Volume per atom and effective hole mass for a set of crystals that contain lead

The table below lists the volume per atom and effective hole mass of 8 crystals that contain lead, calculated with PBEsol in VASP.

| crystal | structure | volume per atom (Å³) | hole mass (mₑ) |
|---|---|---|---|
| Cs4Cd3PbBr12 | Im-3m | 34.69 | 0.5 |
| HgPb3S4 | P3m1 | 31.44 | 0.6 |
| ZrPbSeO2 | P4/mmm | 18.61 | 0.2 |
| Zr2Pb3O7 | I4/mmm | 14.95 | 0.5 |
| WMoPb2O8 | I-4 | 14.76 | 1.4 |
| WPbO5 | Pm | 13.88 | 1.9 |
| NbGaPb2O6 | P4/mmm | 12.52 | 0.5 |
| SrTi2PbO6 | P4/mmm | 11.95 | 0.5 |

The largest volume per atom in the table belongs to Cs4Cd3PbBr12, at 34.69 Å³. The smallest belongs to SrTi2PbO6, at 11.95 Å³. The volume per atom and the effective hole mass do not appear to be related in any clear way here. Although the volume per atom is almost identical for Zr2Pb3O7 and WMoPb2O8, at 14.95 Å³ and 14.76 Å³, their effective hole mass differs markedly: 0.5 mₑ against 1.4 mₑ.